The band gap and electron affinity of films that contain aluminium as calculated

This table holds calculated band gap and electron affinity for 9 films that contain aluminium. I ran the calculations in the unnamed code at the PBEsol level.

```
crystal               crystal structure                     film  band gap (eV)  electron affinity (eV)
Al2S3(10-10)                       R-3c                    5.2 Å          2.881                   3.780
Ga3AlN4(010)                         Cm                    6.3 Å          2.054                   3.888
Zn7Al7As2P5S7(11-20)                  –  13 Å, As at the surface          1.674                   4.092
Al3InAs4(010)                        Cm                   10.2 Å          1.342                   3.974
Al2GaBSb2As2(010)                    Cm                    4.0 Å          1.339                   3.966
AlGa2In2P5(010)                      Cm                    7.9 Å          1.233                   4.169
AlGaAsN(11-20)                     P3m1                    5.3 Å          0.833                   4.201
AlGaIn2As3P(010)                     Cm                    6.2 Å          0.362                   4.782
AlGa4As5(11-20)                     R3m                    6.0 Å          0.157                   4.926
```

The electron affinity of AlGa4As5(11-20), 4.926 eV, is the largest in the table, and that of Al2S3(10-10), 3.780 eV, is the smallest. In most pairs of crystals, the one with the larger band gap has the smaller electron affinity. I note Zn7Al7As2P5S7(11-20) and Al2GaBSb2As2(010) as one departure from the rule. The band gap of Zn7Al7As2P5S7(11-20) (1.674 eV) is larger than that of Al2GaBSb2As2(010) (1.339 eV), and still its electron affinity, 4.092 eV, is larger than 3.966 eV. I split the table into the 6 crystals that contain arsenic and the others. The mean electron affinity is 4.324 eV for the first group and 3.946 eV for the second.